Using VASP 6.6.1 with r2SCAN+D3(BJ), we calculated the substitution energy and distance to the site's neighbours for 12 point defects in crystals that contain indium. The table shows what came out.

| crystal | crystal structure | defect | substitution energy (eV) | mean distance to neighbours (Å) |
|---|---|---|---|---|
| GaInSe2 | P3m1 | Bi-doped, cell of 32 atoms | 2.3 | 2.90 |
| In2SeS | Pm | As-doped, cell of 32 atoms | 1.9 | 2.59 |
| GaIn2SeS3 | P3m1 | Sb-doped, cell of 28 atoms | 1.6 | 2.76 |
| Ga3InSe4 | P3m1 | Sn-doped, cell of 32 atoms | 1.6 | 2.68 |
| GaInSeS | R3m | I-doped, cell of 32 atoms | 1.6 | 2.97 |
| GaInTeSe | R3m | Sb-doped, cell of 28 atoms | 1.2 | 2.61 |
| In2TeSe | P6_3mc | Pb-doped, cell of 32 atoms | 1.2 | 2.97 |
| Ga3InS4 | P3m1 | Te-doped, cell of 32 atoms | 1.0 | 2.60 |
| Zn3In2S6 | P3m1 | Al-doped, cell of 33 atoms | 0.8 | 2.28 |
| InSiTe3 | P-31m | Cd-doped, cell of 30 atoms | 0.7 | 3.03 |
| GaIn3Se4 | P3m1 | Zn-doped, cell of 32 atoms | 0.5 | 2.52 |
| InSbTe2Se | R3m | I-doped, cell of 35 atoms | -0.3 | 3.30 |

In this table the distance to the site's neighbours and the substitution energy are not related in any clear way. The largest distance to the site's neighbours belongs to I-doped InSbTe2Se (3.30 Å). The smallest distance to the site's neighbours belongs to Al-doped Zn3In2S6 (2.28 Å). We treat the defects as neutral and take their energies relative to the pure elements, with which the atoms are exchanged.